Aluminium interstitials in crystals that contain antimony: maximum shift of a host atom and maximum gap near the Fermi level

The table lists the maximum shift of a host atom and maximum gap near the Fermi level of 10 aluminium interstitials in crystals that contain antimony. All values were calculated with PBEsol in VASP 6.6.1.

| crystal | crystal structure | defect | max. shift of a host atom (Å) | max. gap near the Fermi level (eV) |
|---|---|---|---|---|
| AlGaInSb3 | Imm2 | Al interstitial, +2% biaxial strain in the (100) plane, cell of 31 atoms | 2.7 | 0.260 |
| AlGaIn2Sb4 | Pm | Al interstitial, cell of 33 atoms | 2.7 | 0.260 |
| Al5SbAs3P | Cm | Al interstitial, cell of 31 atoms | 0.2 | 0.273 |
| AlGa5Sb6 | P3m1 | Al interstitial, cell of 37 atoms | 0.2 | 0.306 |
| Al4SbP3 | Cm | Al interstitial, cell of 33 atoms | 0.3 | 0.410 |
| Al10Sb5As4P | P1 | Al interstitial, cell of 41 atoms | 0.2 | 0.450 |
| InAlSb2 | P-4m2 | Al interstitial, cell of 33 atoms | 0.2 | 0.552 |
| Al4Sb3P | P-43m | Al interstitial, cell of 33 atoms | 0.2 | 0.572 |
| Al3SbAs2 | I-4m2 | Al interstitial, cell of 31 atoms | 0.2 | 0.602 |
| AlSb | zinc blende | Al interstitial, cell of 33 atoms | 0.1 | 0.877 |

- There is an inverse tendency between maximum shift of a host atom and maximum gap near the Fermi level. Crystals with a larger maximum shift of a host atom mostly show a smaller maximum gap near the Fermi level.
- The Al interstitial in Al4SbP3 and the Al interstitial in Al5SbAs3P run against this trend. The Al interstitial in Al4SbP3 has the larger maximum shift of a host atom (0.3 Å against 0.2 Å). Yet its maximum gap near the Fermi level is larger, at 0.410 eV against 0.273 eV.
- Averaged over the 3 crystals that contain gallium, the maximum gap near the Fermi level is 0.275 eV. Averaged over the rest, it is 0.534 eV.